## Computed values for films that contain platinum: density of states near the Fermi level and work function

The table lists the density of states near the Fermi level and work function of 12 films that contain platinum. The values were calculated with PBEsol in CP2K.

```
crystal	crystal structure	film	DOS within 0.2 eV of the Fermi level (states/eV per atom)	work function (eV)
Mn2PtRuP2(100)	Pmn2_1	3.6 Å	0.642	4.54
ZnCuPt2(110)	Heusler	4.2 Å	0.637	5.25
AlPt(110)	CsCl type	4.3 Å	0.608	5.06
ZrPtSi2(010)	Pmc2_1	20.8 Å	0.593	3.06
PtIrGe2(100)	Pmn2_1	9.1 Å	0.512	4.90
Pt5Si4Ge(110)	–	8 Å, Ge at the surface	0.443	4.69
PtGe2(010)	Pnnm	15.5 Å	0.441	4.42
PdPtGe2(100)	Pmn2_1	7.3 Å	0.411	4.73
PtSi(110)	–	8 Å, Si at the surface	0.357	4.88
Pt2SiGe(001)	P2_1/c	11.0 Å	0.350	4.94
CoPtSi2(010)	–	12 Å, Pt at the surface	0.310	4.94
Co2PdPtSi4(010)	–	12 Å, Pd at the surface	0.295	4.46
```

The density of states near the Fermi level does not follow the work function in any clear way here. Mn2PtRuP2(100) and Co2PdPtSi4(010) have nearly the same work function, 4.54 eV and 4.46 eV. Their density of states near the Fermi level differs clearly, at 0.642 states/eV per atom and 0.295 states/eV per atom.